The densities of crystals of space group R-3m compared

For this exercise we take 9 crystals of space group R-3m and tabulate their densities, values that were calculated with MACE-MPA-0 using MACE. Unlike the other columns, the mean atomic mass needs no calculation of this kind, since it follows from the formula.

```
crystal  density (g/cm³)  mean atomic mass (u)
PdPt                16.2                150.75
CdPbS2               6.7                 95.93
Y2AsTe               5.8                 95.08
RbIrS2               5.6                 85.45
CoPtSi4              6.9                 61.06
LiCd                 5.0                 59.67
Al4CuRu              4.5                 45.42
Ti8C5                4.6                 34.08
CaCN2                2.2                 20.03
```

Of all the crystals in the table, PdPt has the highest density, 16.2 g/cm³, and CaCN2 the lowest, 2.2 g/cm³. There is a general tendency for the mean atomic mass to be higher in crystals whose density is higher, even if not every pair follows it. A case that runs against it is CoPtSi4, whose density of 6.9 g/cm³ exceeds the 5.8 g/cm³ of Y2AsTe, while its mean atomic mass of 61.06 u is lower than the value for Y2AsTe, 95.08 u. The heavier atoms of Y2AsTe would by themselves raise its density, yet Y2AsTe is still less dense than CoPtSi4. What makes the difference is that each of its atoms takes up more room, 27.0 Å³ against 14.6 Å³, and since density is mean atomic mass divided by volume per atom, this is enough to reverse the order.